**Calculated lattice parameter a, effective electron mass and band gap of crystals with the half-Heusler structure**

Calculations with r2SCAN in VASP gave the lattice parameter a, effective electron mass and band gap of the 12 crystals with the half-Heusler structure shown below.

```
crystal   a (Å)  electron mass (mₑ)  band gap (eV)
ZrCoAs   5.8042               2.216            1.4
HfNF     5.1180               1.162            4.4
ScPtSb   6.3564               1.115            0.8
TiAlAu   6.0678               0.732            0.8
TiInAu   6.2944               0.673            0.5
VFeBi    5.8940               0.630            0.6
ZrIrSb   6.3314               0.417            1.7
VIrSi    5.7167               0.384            0.5
NbRhPb   6.2533               0.236            1.0
NbCoSi   5.5953               0.233            1.1
TaInPt   6.2287               0.231            1.2
TaGaPt   6.0204               0.219            1.3
```

Within this set, the lattice parameter a does not follow the band gap in any recognizable way.